## Calculated volume per atom, band gap, density and formation energy of crystals that contain gallium

The table lists the volume per atom, band gap, density and formation energy of 13 crystals that contain gallium, calculated with r2SCAN+D3(BJ) in VASP.

```
crystal         structure  volume per atom (Å³)  band gap (eV)  density (g/cm³)  formation energy (eV/atom)
GaIn3Te4             P3m1                34.455            0.6              5.6                       −0.43
Ga4Te3Se            P-6m2                28.901            0.3              5.3                       −0.46
GaSbTe2Se             R3m                28.116            0.0              6.2                       −0.24
GaIn3Se2S2           P3m1                26.745            1.1              4.9                       −0.70
Ga5SbTe7Se2          P3m1                26.633            0.0              6.3                       −0.24
Al5Ga3Te3Se3S2         Pm                26.189            1.3              4.1                       −0.66
Ga2InSe3               Cm                26.146            1.1              5.2                       −0.65
Al2Ga6TeSe7          P3m1                25.276            0.8              4.7                       −0.67
Ga2TeSe2             R-3m                23.479            0.0              6.0                       −0.41
Ga8Se5S3               Cm                23.435            1.7              4.6                       −0.73
GaN              P4_2/mnm                11.863            2.4              5.9                       −0.66
GaAlN2                 Cm                10.811            3.6              4.8                       −1.23
ZnGa2SiO6           P-6m2                10.329            0.0              5.3                       −2.02
```

The 9 crystals that contain selenium have a mean formation energy of −0.53 eV/atom. The others have a mean of −1.08 eV/atom. A higher density generally goes with a higher formation energy. Compare ZnGa2SiO6 with Al5Ga3Te3Se3S2: the density is 5.3 g/cm³ and 4.1 g/cm³, so ZnGa2SiO6 has the higher density. The formation energy of ZnGa2SiO6 (−2.02 eV/atom) is nevertheless lower than that of Al5Ga3Te3Se3S2 (−0.66 eV/atom).